Point defects in crystals that contain oxygen: change in volume per atom and maximum gap near the Fermi level

Each row is one of 9 point defects in crystals that contain oxygen. The columns hold change in volume per atom and maximum gap near the Fermi level. The values come from SOGGA calculations run in VASP 6.6.1.

| crystal | crystal structure | defect | change in volume (%) | max. gap near the Fermi level (eV) |
|---|---|---|---|---|
| HfNb3O6 | R-3 | Zr-doped, cell of 40 atoms | 0.21 | 0.96 |
| CuScO2 | P6_3/mmc | Y-doped, cell of 32 atoms | 2.43 | 2.25 |
| TiO2 | P4_2/mnm | Pt-doped, cell of 24 atoms | 0.76 | 0.91 |
| GeO2 | P4_2/mnm | Pb-doped, cell of 24 atoms | 6.03 | 0.95 |
| Ba2SnO4 | I4/mmm | Bi-doped, cell of 35 atoms | 2.47 | 1.76 |
| ZrO2 | P2_1/c | Ni-doped, cell of 24 atoms | −2.04 | 2.36 |
| Zn4GeSnO8 | F-43m | Al-doped, cell of 28 atoms | −0.26 | 0.70 |
| SrTiO3 | I4/mcm | Ge-doped, cell of 40 atoms | −0.84 | 1.97 |
| MgO2 | Pa-3 | B-doped, cell of 48 atoms | 1.73 | 2.11 |

The change in volume per atom ranges from −2.04 % for Ni-doped ZrO2 to 6.03 % for Pb-doped GeO2. No clear trend links change in volume per atom and maximum gap near the Fermi level in these data.